**Table of change in volume per atom, distance to the site's neighbours, density of states near the Fermi level and maximum atomic spin moment, point defects in crystals that contain manganese**

The table below lists change in volume per atom, distance to the site's neighbours, density of states near the Fermi level and maximum atomic spin moment for 7 point defects in crystals that contain manganese. All values were calculated with PBE in VASP.

```
crystal     crystal structure                      defect  change in volume (%)  mean distance to neighbours (Å)  DOS within 0.4 eV of the Fermi level (states/eV per atom)  max. spin moment of an atom (μB)
LaMnSi                 P4/nmm                    12.5% In                   1.9                            2.704                                                      0.918                             2.187
Mn2FeCo                  P4mm                    12.5% Ni                   0.1                            2.479                                                      1.089                             2.613
Mn5Si3               P6_3/mcm                       5% Co                  −0.3                            2.402                                                      0.909                             2.769
Mn2As                  P4/nmm  Ge-doped, cell of 24 atoms                   0.2                            2.526                                                      0.680                             3.077
MnCo2Ge               Heusler                    6.25% Ni                   0.5                            2.508                                                      0.415                             3.145
MnZn                CsCl type  Cd-doped, cell of 32 atoms                   1.9                            2.718                                                      0.609                             3.398
MnNiCu2As2             P2_1/m                      25% Sb                   2.7                            2.723                                                      0.526                             3.454
```

The distance to the site's neighbours of MnNiCu2As2 with 25% Sb is the largest in the set (2.723 Å). The distance to the site's neighbours of Mn5Si3 with 5% Co is the smallest (2.402 Å). In most cases, a larger change in volume per atom goes with a larger distance to the site's neighbours. Compare MnCo2Ge with 6.25% Ni and Ge-doped Mn2As. Change in volume per atom: 0.5 % and 0.2 %. Distance to the site's neighbours: 2.508 Å and 2.526 Å. So MnCo2Ge with 6.25% Ni has the larger change in volume per atom but the smaller distance to the site's neighbours.